Computed ionisation energy, band gap and electron affinity of films that contain nitrogen

The following table gives the ionisation energy, band gap and electron affinity for 7 films that contain nitrogen. These values come from PBE+rVV10L calculations carried out in VASP. The calculations start from structures previously relaxed with PBEsol.

```
crystal                crystal structure                    film  ionisation energy (eV)  band gap (eV)  electron affinity (eV)
InN(11-20)                      wurtzite                   7.1 Å                     5.4           0.52                   4.869
InAlN2(110)                        I-42d                  10.0 Å                     5.4           0.99                   4.364
Sc5Al5In10Sb4N16(010)                  –  8 Å, Sb at the surface                     5.3           0.91                   4.424
MgSnN2(11-20)                        R3m                   6.8 Å                     5.1           0.42                   4.680
ScAlIn2N4(010)                         –   8 Å, N at the surface                     4.9           1.17                   3.732
YIn2N3(010)                         Immm                   7.2 Å                     4.1           0.40                   3.710
ScN(110)                       rock salt                   9.5 Å                     3.4           0.38                   3.034
```

The mean ionisation energy is 5.2 eV among the 3 crystals that contain aluminium and 4.5 eV among the rest. A larger electron affinity is, in most cases, accompanied by a higher ionisation energy. MgSnN2(11-20) departs from this trend. Its electron affinity is larger than that of InAlN2(110) (4.680 eV against 4.364 eV), yet its ionisation energy is lower (5.1 eV against 5.4 eV).